# Crystals of the CsCl type: calculated lattice parameter a and density

Below are lattice parameter a and density of 6 crystals of the CsCl type. They come from rVV10 calculations run in the unnamed code.

| crystal | a (Å) | density (g/cm³) |
|---|---|---|
| MnAu | 3.23 | 12.42 |
| ScRh | 3.24 | 7.21 |
| MgAu | 3.32 | 10.03 |
| ZnAu | 3.21 | 13.15 |
| CdAu | 3.41 | 12.95 |
| LiAu | 3.15 | 10.83 |

The density and the lattice parameter a show no clear relation in this table. The highest density belongs to ZnAu. The lowest belongs to ScRh.